Chlorine-doped crystals: change in volume per atom, maximum gap near the Fermi level and distance to the site's neighbours

The change in volume per atom, maximum gap near the Fermi level and distance to the site's neighbours below were calculated for 9 chlorine-doped crystals with r2SCAN, using the unnamed plane-wave code.

| crystal | crystal structure | defect | change in volume (%) | max. gap near the Fermi level (eV) | mean distance to neighbours (Å) |
|---|---|---|---|---|---|
| MgSe | rock salt | Cl-doped, cell of 54 atoms | 0.59 | 2.516 | 2.857 |
| GaAs | wurtzite | Cl-doped, cell of 48 atoms | 1.52 | 0.818 | 2.707 |
| Mg2ZnO3 | P-3m1 | Cl-doped, cell of 24 atoms | 8.31 | 3.013 | 2.388 |
| GeSnO4 | P2/c | Cl-doped, cell of 24 atoms | 7.67 | 1.471 | 2.364 |
| MgZn3O4 | P3m1 | Cl-doped, cell of 32 atoms | 4.40 | 1.604 | 2.404 |
| Sc2O3 | C2/m | Cl-doped, cell of 30 atoms | 2.73 | 4.048 | 2.521 |
| Ga2Se3 | I4_1md | Cl-doped, cell of 40 atoms | 0.19 | 2.168 | 2.560 |
| AlN | wurtzite | Cl-doped, cell of 72 atoms | 2.38 | 4.428 | 2.388 |
| Li2Se | antifluorite | Cl-doped, cell of 48 atoms | −0.01 | 3.308 | 2.733 |

By and large, the crystals with the larger distance to the site's neighbours are those with the smaller change in volume per atom. Against this tendency, the distance to the site's neighbours of Cl-doped MgZn3O4 exceeds that of Cl-doped AlN (2.404 Å against 2.388 Å), while its change in volume per atom is larger: 4.40 % against 2.38 %.

The distance to the site's neighbours of Cl-doped Mg2ZnO3 (2.388 Å) is close to that of Cl-doped MgZn3O4 (2.404 Å). Their changes in volume per atom, 8.31 % and 4.40 %, are not. Averaged over the 4 crystals that contain oxygen, the change in volume per atom is 5.78 %. Over the remaining crystals it is 0.93 %. Of all entries, Cl-doped Mg2ZnO3 has the largest change in volume per atom (8.31 %) and Cl-doped Li2Se the smallest (−0.01 %).